Point defects in crystals that contain gallium: maximum atomic spin moment and distance to the site's neighbours

The maximum atomic spin moment and distance to the site's neighbours in the following table were computed in the unnamed code with r2SCAN, for 8 point defects in crystals that contain gallium.

| crystal | crystal structure | defect | max. spin moment of an atom (μB) | mean distance to neighbours (Å) |
|---|---|---|---|---|
| LuAlGa2O6 | R3 | Zn-doped, cell of 40 atoms | 0.1 | 2.05 |
| GaAgO2 | Pna2_1 | Cd-doped, cell of 32 atoms | 0.1 | 2.16 |
| AlGa2N3 | Imm2 | Hg-doped, cell of 30 atoms | 0.2 | 2.22 |
| Ga4GeO8 | C2/m | Hg-doped, cell of 26 atoms | 0.3 | 2.22 |
| GaN | wurtzite | Au-doped, cell of 36 atoms | 0.5 | 2.17 |
| GaFe3 | Fm-3m | Ge-doped, cell of 32 atoms | 2.7 | 2.50 |
| MnGaCo2 | Heusler | Si-doped, cell of 32 atoms | 3.2 | 2.40 |
| GaCuSe2 | I-42d | Cr-doped, cell of 32 atoms | 4.0 | 2.53 |

As a rule, a larger distance to the site's neighbours goes with a larger maximum atomic spin moment in this table, with some exceptions. Compare Hg-doped AlGa2N3 and Au-doped GaN: the distance to the site's neighbours is larger for Hg-doped AlGa2N3 (2.22 Å, against 2.17 Å), but the maximum atomic spin moment is smaller (0.2 μB, against 0.5 μB).